Point defects in crystals that contain cadmium: defect formation energy and maximum gap near the Fermi level

Using r2SCAN as implemented in GPAW 26.7.0, we obtain the defect formation energy and maximum gap near the Fermi level of 11 point defects in crystals that contain cadmium, shown in the table.

| crystal | crystal structure | defect | defect formation energy (eV) | max. gap near the Fermi level (eV) |
|---|---|---|---|---|
| Zn2CdTe3 | P3m1 | F interstitial, cell of 25 atoms | −1.994 | 1.441 |
| MgCdSeS | P3m1 | S-on-Se antisite, cell of 36 atoms | −0.254 | 1.979 |
| Cd5Te4S | R3m | S interstitial, cell of 31 atoms | 0.474 | 1.138 |
| Cd5HgSe3S3 | P3m1 | Cd interstitial, cell of 37 atoms | 0.817 | 0.963 |
| Cd6SeS5 | Cm | S interstitial, cell of 25 atoms | 1.421 | 1.168 |
| CdAs2 | I4_122 | Cd interstitial, cell of 25 atoms | 1.724 | 0.266 |
| Cd2SnS3 | P-3m1 | S vacancy (next to 3 Cd and 3 Sn), cell of 23 atoms | 2.483 | 0.238 |
| ZnCd3S4 | P-43m | Cd interstitial, cell of 33 atoms | 2.719 | 1.129 |
| ZnCd4Te5 | R3m | Cd vacancy (site 4 of 4), cell of 29 atoms | 2.859 | 0.997 |
| CdHgS2 | P-4m2 | Hg vacancy, cell of 31 atoms | 3.121 | 0.918 |
| Mg4CdS5 | R3m | Mg vacancy (site 2 of 4), cell of 29 atoms | 6.697 | 2.859 |

We find no clear connection between the maximum gap near the Fermi level and the defect formation energy of these crystals. With 2.859 eV, the Mg vacancy in Mg4CdS5 tops the table in maximum gap near the Fermi level, and the S vacancy in Cd2SnS3 comes last with 0.238 eV. Each defect is neutral, and its energy refers to exchange of atoms with the pure elements.